### Crystals that contain gallium and their calculated effective hole mass and band gap

In the table below are the effective hole mass and band gap of 10 crystals that contain gallium. These values were not taken from elsewhere but calculated by us with LDA in CP2K. We took the crystal structures as relaxed earlier with r2SCAN. Unlike the other columns, the mean atomic mass was not calculated but taken from the formula of each crystal. It is worth recalling that LDA tends to give band gaps below the measured values.

| crystal | structure | hole mass (mₑ) | band gap (eV) | mean atomic mass (u) |
|---|---|---|---|---|
| Al2GaN3 | C222 | 0.6 | 3.3 | 27.62 |
| GaAl3N4 | Cc | 0.6 | 3.2 | 25.84 |
| GaAlSb2 | Cm | 0.1 | 0.3 | 85.06 |
| Al5GaN6 | P-6m2 | 0.5 | 2.6 | 24.06 |
| Ga7Te10 | R32 | 1.9 | 0.8 | 103.77 |
| GaAl3As4 | Cc | 0.2 | 1.2 | 56.29 |
| Al4Ga2AsP5 | Cm | 0.3 | 1.4 | 39.76 |
| ScGaN2 | Cm | 0.3 | 0.7 | 35.67 |
| GaBN2 | P3m1 | 0.7 | 3.0 | 27.14 |
| Sc3Al3Ga2P8 | Cmm2 | 1.5 | 0.7 | 37.69 |

The largest band gap in the table belongs to Al2GaN3 (3.3 eV), and the smallest to GaAlSb2 (0.3 eV). Looking across the table, the band gap and the mean atomic mass mostly move in opposite directions, so that a larger band gap usually comes with a lower mean atomic mass. The comparison between Al2GaN3 and Al5GaN6 runs the other way. Although the band gap of Al2GaN3 is larger, at 3.3 eV against 2.6 eV, its mean atomic mass is higher, at 27.62 u against 24.06 u. Likewise, GaAl3As4 does not follow the pattern when set beside ScGaN2. Its band gap is larger (1.2 eV compared with 0.7 eV), while its mean atomic mass is higher (56.29 u compared with 35.67 u). The mean band gap of the 5 crystals that contain nitrogen is 2.6 eV. The crystals that remain have a mean band gap of 0.9 eV.